**Density, volume per atom and formation energy across a set of crystals that contain selenium**

For 7 crystals that contain selenium we list here the density, volume per atom and formation energy, which were obtained from calculations with PBE+D3(BJ), carried out in the unnamed code.

| crystal | density (g/cm³) | volume per atom (Å³) | formation energy (eV/atom) |
|---|---|---|---|
| Zr3TiSe7S (P3m1) | 5.45 | 23.0 | -1.316 |
| WSe3 (P6/mmm) | 5.46 | 32.0 | 0.263 |
| Ti4Te3Se5 (Pm) | 5.81 | 23.1 | -0.832 |
| Nb3W5Se8S8 (P1) | 7.54 | 19.1 | -0.850 |
| Ta2PdSe5 (Cmcm) | 8.11 | 22.1 | -0.665 |
| Ta2W3Se5S5 (Cm) | 8.50 | 19.1 | -0.857 |
| ReWSe2S2 (P3m1) | 8.95 | 18.3 | -0.500 |

If one sets the formation energy against the density, no consistent pattern emerges for these crystals. The highest formation energy in the table belongs to WSe3 and the lowest to Zr3TiSe7S, the two values being 0.263 eV/atom and -1.316 eV/atom.